Results for crystals that contain cobalt: Drude plasma energy and volume per atom

Listed below are 8 crystals that contain cobalt together with their Drude plasma energy and volume per atom. These values were obtained from PBEsol calculations in the unnamed plane-wave code. Unlike the other columns, the mean atomic mass derives from the chemical formula alone.

| crystal | mean atomic mass (u) | Drude plasma energy (eV) | volume per atom (Å³) |
|---|---|---|---|
| Sc2Co (I4/mcm) | 49.6 | 3.12 | 17.85 |
| CoCuAgMo (F-43m) | 81.6 | 3.22 | 13.24 |
| TiAlCoIr (P4mm) | 81.5 | 3.25 | 13.10 |
| TiAlCoRh (P4mm) | 59.2 | 3.29 | 12.96 |
| CaCo2Ge2 (I4/mmm) | 60.6 | 3.76 | 15.63 |
| Al3CoNiCu (Amm2) | 43.7 | 5.10 | 12.29 |
| Al3CoNiPt (P4mm) | 65.6 | 5.12 | 12.43 |
| CoNiSi2 (P4/mmm) | 43.4 | 5.41 | 10.65 |

At 5.41 eV, the Drude plasma energy of CoNiSi2 is the highest in this set. That of Sc2Co, at 3.12 eV, is the lowest. In general, crystals with a larger volume per atom have a lower Drude plasma energy, although the relation is not strict. One exception is CaCo2Ge2, compared with TiAlCoIr. Although the volume per atom of CaCo2Ge2 is larger (15.63 Å³ against 13.10 Å³), its Drude plasma energy (3.76 eV) is higher than that of TiAlCoIr (3.25 eV).